**Single layers that contain sulfur, calculated ionisation energy, electron affinity and mean nearest-neighbour distance**

Table lists 8 single layers that contain sulfur with ionisation energy, electron affinity and mean nearest-neighbour distance, calculated with TPSS in VASP.

```
crystal      ionisation energy (eV)  electron affinity (eV)  mean nearest-neighbour distance (Å)
TiS2                           5.83                    5.73                                2.429
Sn3Se2S4                       6.57                    5.18                                2.613
Ge2Bi2S5                       5.93                    5.17                                2.733
Sb2S3                          5.92                    5.16                                2.721
Sn3Te2S4                       6.02                    5.15                                2.654
Ge2Sb2S5                       5.58                    4.92                                2.692
BiSb3Te4SeS                    5.09                    4.37                                2.955
BiSb3Te4S2                     5.16                    4.35                                2.939
```

Where the mean nearest-neighbour distance is larger, the electron affinity is mostly smaller. Ge2Bi2S5 and Sn3Te2S4 go against the trend. Mean nearest-neighbour distance: 2.733 Å and 2.654 Å. Electron affinity: 5.17 eV and 5.15 eV, so the electron affinity of Ge2Bi2S5 is larger.

Of all entries, TiS2 has the largest electron affinity and BiSb3Te4S2 the smallest (5.73 eV and 4.35 eV). 3 crystals contain tellurium. Their mean electron affinity is 4.62 eV, against 5.23 eV for the rest.